Comparing electron affinity and band gap in films that contain oxygen

The table below collects the electron affinity and band gap for 18 films that contain oxygen, computed with LDA in SIESTA 5.4.2. For the structures, we used ones already relaxed with PBEsol, a separate method from the one used here.

\begin{tabular}{lrrrr}
\hline
crystal & crystal structure & film & electron affinity (eV) & band gap (eV) \\
\hline
GeO2(101) & rutile & 9.7 Å & 6.207 & 1.31 \\
SiGeO4(010) & Cmmm & 9.2 Å & 5.897 & 1.93 \\
AlGaHgO4(11-20) & R3m & 7.8 Å & 5.590 & 1.24 \\
NbVO5(010) & Cm & 7.4 Å & 5.358 & 1.84 \\
Ga2O3(100) & C2/m & 6.0 Å & 5.242 & 2.14 \\
AlGaO3(11-20) & R3c & 7.3 Å & 5.128 & 2.20 \\
MgTa2O6(001) & P4\_2/mnm & 18.4 Å & 4.997 & 2.58 \\
LiMnPO4(100) & I-4 & 7.2 Å & 4.512 & 1.35 \\
HfGeO4(001) & I4\_1/a & 7.8 Å & 4.144 & 3.61 \\
LiTaO3(100) & Cmcm & 6.6 Å & 3.950 & 4.15 \\
Al2O3(11-20) & R3m & 7.6 Å & 3.879 & 3.17 \\
HfO2(100) & Pca2\_1 & 5.2 Å & 3.665 & 3.95 \\
MgSiO3(001) & C2/m & 22.1 Å & 3.552 & 2.72 \\
TiZnO3(0001) & R-3 & 18.4 Å & 3.516 & 3.12 \\
AlNO4(100) & P2\_1 & 3.9 Å & 3.139 & 5.02 \\
AlPO4(001) & P2\_1 & 4.5 Å & 2.773 & 5.75 \\
ZrO2(100) & P4\_2/nmc & 9.0 Å & 2.401 & 2.96 \\
HfTiO4(001) & P2\_1 & 5.0 Å & 2.240 & 2.63 \\
\hline
\end{tabular}

Of all the crystals here, GeO2(101) gives the largest electron affinity, 6.207 eV, and HfTiO4(001) the smallest electron affinity, 2.240 eV. Broadly, crystals with a larger electron affinity have a smaller band gap, though not every pair follows this. Not every pair fits. With 3.950 eV, LiTaO3(100) has a larger electron affinity than HfTiO4(001) (2.240 eV), and still its band gap of 4.15 eV is larger than that of HfTiO4(001), 2.63 eV. If we take just the 3 crystals that contain germanium, their electron affinity averages 5.416 eV, against 3.996 eV for the other crystals.